# Maximum shift of a host atom, outward shift of the neighbours, defect formation energy and density of states near the Fermi level of point defects in crystals that contain lithium from calculation

Calculations with PBEsol in VASP 6.6.1 supply the maximum shift of a host atom, outward shift of the neighbours, defect formation energy and density of states near the Fermi level of 8 point defects in crystals that contain lithium, and the table collects the results.

| crystal | crystal structure | defect | max. shift of a host atom (Å) | mean outward shift of neighbours (Å) | defect formation energy (eV) | DOS within 0.4 eV of the Fermi level (states/eV per atom) |
|---|---|---|---|---|---|---|
| Li2Si | R-3m | Li vacancy (11-fold site), cell of 23 atoms | 0.32 | -0.08 | 0.885 | 0.180 |
| Li2AlAg | F-43m | Al-on-Li antisite (next to 4 Al and 4 Li), cell of 32 atoms | 0.03 | 0.02 | 0.048 | 0.308 |
| LiIn | CsCl type | Li-on-In antisite, cell of 32 atoms | 0.04 | 0.00 | -0.481 | 0.312 |
| Li3FeN2 | Ibam | Li-on-Fe antisite, cell of 24 atoms | 0.12 | 0.09 | 0.414 | 0.338 |
| LiNb2O4 | Pnnm | Nb vacancy, cell of 27 atoms | 1.76 | 0.11 | 4.046 | 0.343 |
| Li2ZnPd4Sn | R-3m | Pd-on-Zn antisite, cell of 32 atoms | 0.09 | 0.07 | 1.174 | 0.365 |
| Na2Li4HgPb | P4/mmm | Na-on-Pb antisite, cell of 32 atoms | 0.22 | 0.22 | 1.349 | 0.388 |
| Li11Mg | P-6m2 | Li vacancy (site 3 of 6), cell of 47 atoms | 0.10 | -0.02 | 0.644 | 0.460 |

The defect formation energy ranges from -0.481 eV for the Li-on-In antisite in LiIn up to 4.046 eV for the Nb vacancy in LiNb2O4, so these two crystals mark the lowest and the highest defect formation energy in the table. If we order the crystals by defect formation energy, we see that those with a higher defect formation energy mostly also have a larger maximum shift of a host atom, though not in every case. The Pd-on-Zn antisite in Li2ZnPd4Sn and the Li-on-Fe antisite in Li3FeN2 run against this tendency. The Pd-on-Zn antisite in Li2ZnPd4Sn has the higher defect formation energy (1.174 eV against 0.414 eV), while its maximum shift of a host atom of 0.09 Å is smaller than the 0.12 Å of the Li-on-Fe antisite in Li3FeN2.

The defect energies refer to neutral defects, with atoms exchanged with the pure elements.